We calculated the maximum atomic spin moments of 6 crystals that contain platinum with PBEsol, using VASP, and collected the results in the table. The structures themselves were relaxed with PBE, not with the method used for the values. Mean atomic masses were taken from the formulas, not from the calculations.

<table>
<tr><th>crystal</th><th>structure</th><th>max. spin moment of an atom (μB)</th><th>mean atomic mass (u)</th></tr>
<tr><td>MnFe2Pt3</td><td>P2/m</td><td>3.606</td><td>125.3</td></tr>
<tr><td>Mn3Pt3SbP2</td><td>P-6</td><td>3.589</td><td>103.8</td></tr>
<tr><td>FePdPt</td><td>Cm</td><td>3.130</td><td>119.1</td></tr>
<tr><td>Fe4Ni3PdPt4</td><td>P1</td><td>2.981</td><td>107.2</td></tr>
<tr><td>Ni3Pt</td><td>C2/m</td><td>0.702</td><td>92.8</td></tr>
<tr><td>Pt3RhO8</td><td>P2/m</td><td>0.308</td><td>68.0</td></tr>
</table>

In most cases a crystal with a larger maximum atomic spin moment than another also has a higher mean atomic mass. FePdPt and Mn3Pt3SbP2 break the rule: Mn3Pt3SbP2 has a larger maximum atomic spin moment (3.589 μB against 3.130 μB) and still a lower mean atomic mass (103.8 u against 119.1 u). Take the 3 crystals that contain iron. Their mean maximum atomic spin moment is 3.239 μB, against 1.533 μB for the others. MnFe2Pt3 has the largest maximum atomic spin moment, 3.606 μB, and Pt3RhO8 the smallest, 0.308 μB.